**Calculated distance to the site's neighbours, change in volume per atom and density of states near the Fermi level of molybdenum-doped crystals**

All entries are calculated values: the distance to the site's neighbours, change in volume per atom and density of states near the Fermi level of 6 molybdenum-doped crystals, computed with PBEsol using the unnamed plane-wave code.

| crystal | crystal structure | defect | mean distance to neighbours (Å) | change in volume (%) | DOS within 0.4 eV of the Fermi level (states/eV per atom) |
|---|---|---|---|---|---|
| VIr3 | Cu3Au type | Mo-doped, cell of 32 atoms | 2.698 | 0.57 | 0.689 |
| Zr2Hf3N5 | R-3m | Mo-doped, cell of 30 atoms | 2.272 | -0.82 | 0.297 |
| Nb2W2CN3 | Pm | Mo-doped, cell of 24 atoms | 2.203 | -0.08 | 0.224 |
| Ti2O | CdI2 type | Mo-doped, cell of 27 atoms | 2.204 | 0.00 | 0.457 |
| W | Pm-3n | Mo-doped, cell of 32 atoms | 2.812 | -0.06 | 0.448 |
| FeNi3 | Cu3Au type | Mo-doped, cell of 32 atoms | 2.498 | 1.31 | 0.899 |

No crystal in the table exceeds the change in volume per atom of Mo-doped FeNi3 (1.31 %), and none falls below that of Mo-doped Zr2Hf3N5 (-0.82 %). Change in volume per atom and density of states near the Fermi level are positively correlated in this set: crystals whose change in volume per atom is larger mostly have a higher density of states near the Fermi level. One exception concerns Mo-doped Nb2W2CN3 and Mo-doped Zr2Hf3N5. The change in volume per atom is larger for Mo-doped Nb2W2CN3 (-0.08 %) than for Mo-doped Zr2Hf3N5 (-0.82 %), whereas the density of states near the Fermi level is lower for Mo-doped Nb2W2CN3 (0.224 states/eV per atom) than for Mo-doped Zr2Hf3N5 (0.297 states/eV per atom).